The table gives calculated elastic constant C13, bulk modulus, maximum zone-centre phonon frequency without LO shift and Poisson's ratio for 13 elemental crystals. The calculations were done in VASP 6.6.1 at the PBE level.

| crystal | C13 (GPa) | bulk modulus (GPa) | max. phonon at Γ, no LO shift (cm⁻¹) | Poisson's ratio |
|---|---|---|---|---|
| Ru (hcp) | 167.59 | 315.0 | 252.90 | 0.24 |
| Au (hcp) | 110.91 | 137.2 | 131.58 | 0.42 |
| Ti (P6/mmm) | 51.54 | 112.1 | 218.07 | 0.27 |
| Zr (P6/mmm) | 47.43 | 95.5 | 144.98 | 0.30 |
| Si (R-3) | 39.15 | 80.4 | 470.21 | 0.19 |
| Ge (P4_32_12) | 24.77 | 52.9 | 268.92 | 0.18 |
| Tl (hcp) | 21.02 | 26.1 | 81.31 | 0.40 |
| Bi (R-3m) | 20.01 | 29.7 | 101.05 | 0.34 |
| Sb (R-3m) | 19.99 | 34.5 | 145.47 | 0.22 |
| Sn (P6_3/mmc) | 16.34 | 36.3 | 179.10 | 0.25 |
| Se (P3_221) | 9.24 | 9.5 | 229.93 | 0.22 |
| S (P3_121) | 1.04 | 6.2 | 487.41 | 0.25 |
| S (P3_221) | 1.03 | 6.2 | 487.31 | 0.25 |

When we compare the bulk modulus with the elastic constant C13, we see that a higher bulk modulus usually comes with a higher elastic constant C13. This does not hold for Sn and Tl, though: the bulk modulus of Sn is higher (36.3 GPa compared with 26.1 GPa), yet its elastic constant C13 is lower than that of Tl (16.34 GPa compared with 21.02 GPa). Looking at the elastic constant C13, the two ends are Ru (167.59 GPa) and S (P3_221) (1.03 GPa).